Table of volume per atom and density, crystals of space group P-4m2

For 9 crystals of space group P-4m2, the volume per atom and density were calculated with PBEsol using VASP 6.6.1. The results are collected in the following table. The column for mean atomic mass requires no calculation of the kind described above. It is determined by the formula.

```
crystal      volume per atom (Å³)  density (g/cm³)  mean atomic mass (u)
K2Ge2Br3Cl3                  29.6              3.2                    57
NaCuSnN2                     15.5              5.0                    47
CdSnSb2                      34.3              5.7                   119
HfTiNi2Si2                   14.8              7.5                    67
YNbSe4                       23.6              5.8                    83
Sn3C                         23.7              6.5                    92
Mn3Co3Sn2                    13.3              9.0                    72
CrFe2Co2Ni7                  10.5              9.1                    58
HfAlTlP2                     24.6              6.4                    94
```

In most cases, a crystal with a higher density has a smaller volume per atom. HfAlTlP2 and NaCuSnN2 run against this tendency. HfAlTlP2 has the higher density of the two (6.4 g/cm³ against 5.0 g/cm³), yet its volume per atom is larger (24.6 Å³ against 15.5 Å³). The higher density of HfAlTlP2 despite its larger volume per atom is explained by its mean atomic mass, which is 94 u, compared with 47 u for NaCuSnN2.